# Table: mean nearest-neighbour distance, formation energy, effective hole mass and effective electron mass for crystals of space group Amm2

The mean nearest-neighbour distance, formation energy, effective hole mass and effective electron mass of 6 crystals of space group Amm2 follow, all computed in VASP 6.6.1 with PBE.

```
crystal,mean nearest-neighbour distance (Å),formation energy (eV/atom),hole mass (mₑ),electron mass (mₑ)
Rb2PdBiAs,2.98,-0.431,0.74,0.2
Ca2TiPbO6,2.01,-2.308,1.06,0.5
Cs2LiSbBr6,2.93,-1.361,0.22,0.1
Sr2Bi2BrClO4,2.51,-2.006,2.86,0.6
Al4As3P,2.44,-0.517,0.25,0.3
Sr2HfPbO6,2.19,-2.487,1.16,0.2
```

Sorting by mean nearest-neighbour distance roughly sorts by formation energy too: the larger the mean nearest-neighbour distance, the higher the formation energy, on the whole. Exceptions exist, among them Cs2LiSbBr6 and Al4As3P. The mean nearest-neighbour distance of Cs2LiSbBr6 is larger (2.93 Å versus 2.44 Å), while its formation energy is lower (-1.361 eV/atom versus -0.517 eV/atom). The formation energy is highest for Rb2PdBiAs, at -0.431 eV/atom, and lowest for Sr2HfPbO6, at -2.487 eV/atom.